Crystals that contain arsenic: shear modulus, Poisson's ratio and longitudinal speed of sound

The table lists the shear modulus, Poisson's ratio and longitudinal speed of sound of 14 crystals that contain arsenic. All values were calculated with MACE-MPA-0 in MACE 0.3.16.

```
crystal	shear modulus (GPa)	Poisson's ratio	longitudinal speed of sound (km/s)
ScAs (rock salt)	56.0	0.2252	5.732
Li4Zn4AsP3 (P-43m)	41.8	0.2478	5.672
FeCoAs2 (Pmn2_1)	89.0	0.2480	5.686
CrCoAs2 (Pmc2_1)	68.1	0.2493	5.182
AlAs (Pa-3)	34.6	0.2664	5.289
ScAsO4 (Cmmm)	92.8	0.2679	7.962
WMoSbAsP2 (Cm)	71.6	0.2873	5.241
B4As3P (P-43m)	83.4	0.2930	7.813
Al3Ga2As3P2 (Cm)	39.2	0.2960	5.991
B8Sb4As3P (I-4m2)	53.9	0.3212	6.120
In5SbAs4 (I-4m2)	19.2	0.3264	3.735
ScAsO4 (I4_1/a)	57.5	0.3339	7.003
Mg2SiSnAs4 (C2)	20.6	0.3496	4.753
TaZn2SbAs4 (Pmm2)	13.7	0.3983	3.688
```

Of all entries, ScAsO4 (Cmmm) has the highest shear modulus (92.8 GPa). TaZn2SbAs4 has the lowest (13.7 GPa). In general, a higher longitudinal speed of sound goes with a higher shear modulus, with some exceptions. The tendency does not hold for Al3Ga2As3P2 and CrCoAs2. Although the longitudinal speed of sound of Al3Ga2As3P2 is higher (5.991 km/s against 5.182 km/s), its shear modulus is lower (39.2 GPa against 68.1 GPa). B8Sb4As3P and WMoSbAsP2 are also an exception. B8Sb4As3P has the higher longitudinal speed of sound (6.120 km/s against 5.241 km/s), yet its shear modulus is lower (53.9 GPa against 71.6 GPa). Although AlAs and WMoSbAsP2 have similar longitudinal speeds of sound, 5.289 km/s and 5.241 km/s, their shear moduli of 34.6 GPa and 71.6 GPa are clearly different.